Crystals that contain nickel, calculated density of states near the Fermi level, density and volume per atom

The table lists 7 crystals that contain nickel with their density of states near the Fermi level, density and volume per atom, calculated with LDA in VASP.

| crystal | structure | DOS within 0.2 eV of the Fermi level (states/eV per atom) | density (g/cm³) | volume per atom (Å³) |
|---|---|---|---|---|
| CoNiSi2 | P4/mmm | 0.506 | 6.9 | 10.5 |
| Fe3Ni4Pt | I4/mmm | 0.909 | 11.3 | 11.0 |
| Co3Ni3Pt2 | P-4m2 | 1.323 | 13.6 | 11.3 |
| NiIr2 | Immm | 1.079 | 19.2 | 12.8 |
| CoNiSi2Ge2 | R-3m | 0.202 | 6.5 | 13.5 |
| In3Ni2Au | Cmmm | 0.480 | 10.2 | 17.9 |
| LaGa2Ni | Cmmm | 0.714 | 7.5 | 18.6 |

- Of all entries, the density of states near the Fermi level is highest for Co3Ni3Pt2, at 1.323 states/eV per atom, and lowest for CoNiSi2Ge2, at 0.202 states/eV per atom.
- The density and the density of states near the Fermi level tend to increase together.
- An exception is NiIr2: its density is higher than that of Co3Ni3Pt2 (19.2 g/cm³ against 13.6 g/cm³), yet its density of states near the Fermi level is lower (1.079 states/eV per atom against 1.323 states/eV per atom).

Densities from LDA are usually slightly too high, because the calculated volumes are slightly smaller than measured.